Minimum direct gap and electron affinity of films that contain sulfur: calculated values

Calculations with PBEsol+D3(BJ) in GPAW 26.7.0 provided the minimum direct gap and electron affinity of the 12 films that contain sulfur collected in the following table. Structural relaxation preceded these calculations and was performed with PBE.

```
crystal           crystal structure                    film  minimum direct gap (eV)  electron affinity (eV)
MgZnSeS(11-20)                 P3m1                   4.1 Å                     3.21                    3.22
Zn2SeS(11-20)                  P3m1                   4.0 Å                     2.99                    3.08
Zn2CdS3(100)                  I-4m2                   3.9 Å                     2.52                    3.51
SiS2(110)                     I-42d                  12.0 Å                     2.46                    4.34
ZnCdSeS(11-20)                 P3m1                   8.2 Å                     1.83                    4.19
Cd2SeS(11-20)                  P3m1                   8.6 Å                     1.61                    4.40
Si2SO3(100)                       –   8 Å, S at the surface                     1.36                    3.77
Cd3TeSeS(11-20)                P3m1                   8.8 Å                     1.29                    4.35
BaSeS(010)                       Cc                   9.8 Å                     1.24                    3.16
ZnHg2SeS2(11-20)               P3m1                   8.3 Å                     0.99                    4.73
Cd5Te3S2(110)                     –  12 Å, S at the surface                     0.81                    4.71
Hg3TeS2(110)                      –   7 Å, S at the surface                     0.36                    5.27
```

Among the crystals in the table, MgZnSeS(11-20) has the largest minimum direct gap, at 3.21 eV, and Hg3TeS2(110) has the smallest minimum direct gap, at 0.36 eV. Crystals with a larger electron affinity generally have a smaller minimum direct gap, although the relation is not strict. A counterexample is provided by SiS2(110) and BaSeS(010). With an electron affinity of 4.34 eV, SiS2(110) exceeds the 3.16 eV of BaSeS(010) in this respect, yet its minimum direct gap is larger: 2.46 eV, as opposed to 1.24 eV for BaSeS(010). With electron affinities of 3.22 eV and 3.16 eV, MgZnSeS(11-20) and BaSeS(010) are nearly alike in this respect. Their minimum direct gaps, however, are 3.21 eV and 1.24 eV respectively.